The gap between filled and empty levels, distance to the site's neighbours and maximum atomic spin moment of point defects in crystals that contain aluminium as calculated

Here we gather the calculated gap between filled and empty levels, distance to the site's neighbours and maximum atomic spin moment of 10 point defects in crystals that contain aluminium. Every value was obtained with r2SCAN using the unnamed plane-wave code.

| crystal | crystal structure | defect | gap between filled and empty levels (eV) | mean distance to neighbours (Å) | max. spin moment of an atom (μB) |
|---|---|---|---|---|---|
| Mg2AlAgS4 | I-42m | Na-doped, cell of 40 atoms | 0.018 | 2.65 | 0.065 |
| AlGaO3 | R-3 | Hg-doped, cell of 40 atoms | 0.000 | 2.23 | 0.188 |
| LaAlO3 | R-3c | 12.5% Pb | 0.544 | 2.21 | 0.226 |
| YAlO3 | R32 | Zn-doped, cell of 40 atoms | 0.000 | 2.20 | 0.104 |
| AlBiO3 | R3c | Ti-doped, cell of 40 atoms | 0.940 | 2.18 | 0.765 |
| ScAl2InO6 | R3 | Ti-doped, cell of 40 atoms | 0.000 | 2.03 | 0.645 |
| CaAl2O4 | P2_1/m | Ti-doped, cell of 56 atoms | 0.981 | 2.00 | 0.688 |
| AlGaIn2O6 | P-6m2 | Zn-doped, cell of 40 atoms | 0.000 | 1.99 | 0.156 |
| Sr2TaAlO6 | Fm-3m | Zn-doped, cell of 40 atoms | 0.000 | 1.99 | 0.178 |
| Ga3AlN4 | Cm | Fe-doped, cell of 32 atoms | 1.554 | 1.96 | 3.603 |

If we order the crystals by maximum atomic spin moment, we see that those with a larger maximum atomic spin moment mostly also have a larger gap between filled and empty levels, though not in every case. Compare Hg-doped AlGaO3 with Na-doped Mg2AlAgS4: Hg-doped AlGaO3 has the larger maximum atomic spin moment, 0.188 μB against 0.065 μB, while its gap between filled and empty levels of 0.000 eV is smaller than the 0.018 eV of Na-doped Mg2AlAgS4.